**Data brief: distance to the site's neighbours and substitution energy of point defects in crystals that contain copper**

For 8 point defects in crystals that contain copper, the distance to the site's neighbours and substitution energy were calculated with N12 using VASP 6.6.1. The results are tabulated below.

| crystal | crystal structure | defect | mean distance to neighbours (Å) | substitution energy (eV) |
|---|---|---|---|---|
| Cu2GeSe2S | Cmc2_1 | N-doped, cell of 36 atoms | 1.95 | 1.48 |
| AlCu2BS4 | I-4 | Zn-doped, cell of 32 atoms | 2.29 | 1.26 |
| CuInS2 | P-4m2 | P-doped, cell of 32 atoms | 2.34 | 1.25 |
| Ga2CuAsSe2 | I-4m2 | Ge-doped, cell of 54 atoms | 2.39 | 1.00 |
| CuBC4N4 | P-43m | Ag-doped, cell of 40 atoms | 2.21 | 0.85 |
| TiAlCu2 | Heusler | Nb-doped, cell of 32 atoms | 2.62 | 0.78 |
| Cu2HgSnSe4 | I-42m | In-doped, cell of 40 atoms | 2.59 | -0.02 |
| Cu2ZnSnSe4 | I-42m | Li-doped, cell of 40 atoms | 2.49 | -1.46 |

The distance to the site's neighbours mostly fell as the substitution energy rose across the table. P-doped CuInS2 (substitution energy 1.25 eV, distance to the site's neighbours 2.34 Å) and Ag-doped CuBC4N4 (substitution energy 0.85 eV, distance to the site's neighbours 2.21 Å) did not fit: the crystal with the higher substitution energy had the larger distance to the site's neighbours.

Likewise, Nb-doped TiAlCu2 showed the higher substitution energy (0.78 eV, compared with -1.46 eV for Li-doped Cu2ZnSnSe4), while its distance to the site's neighbours was larger (2.62 Å, compared with 2.49 Å). The 3 crystals that contain sulfur had a mean substitution energy of 1.33 eV. The others had a mean of 0.23 eV. Defect energies were given for neutral defects, with atoms exchanged against the pure elements.